Computed maximum zone-centre phonon frequency without LO shift, minimum optical phonon frequency and density of selected crystals of space group Cmmm

This table collects calculated maximum zone-centre phonon frequency without LO shift, minimum optical phonon frequency and density for 8 crystals of space group Cmmm. The calculations were carried out in MACE with MACE-MPA-0.

| crystal | max. phonon at Γ, no LO shift (cm⁻¹) | min. optical phonon at Γ (cm⁻¹) | density (g/cm³) |
|---|---|---|---|
| Ba2CaSn3O9 | 719.93 | -126 | 6.34 |
| LaGa2Pd | 195.13 | 53 | 7.36 |
| GaIn3S4 | 207.54 | -62 | 5.03 |
| NaLiTa2O6 | 895.72 | -228 | 6.77 |
| PtRuO4 | 581.41 | 95 | 8.95 |
| Na7InO4 | 325.22 | 60 | 2.59 |
| Ba2SrTi3O9 | 732.66 | -201 | 5.61 |
| Zr2TiPb3O9 | 792.93 | -137 | 7.74 |

Knowing the density of a crystal in this table does not say much about its maximum zone-centre phonon frequency without LO shift. PtRuO4 comes out with the highest density in the table, 8.95 g/cm³, whilst Na7InO4 has the lowest density, 2.59 g/cm³.

Where the table gives a negative phonon frequency, this is to be understood as an imaginary one, and it implies that the crystal is not stable in the structure shown.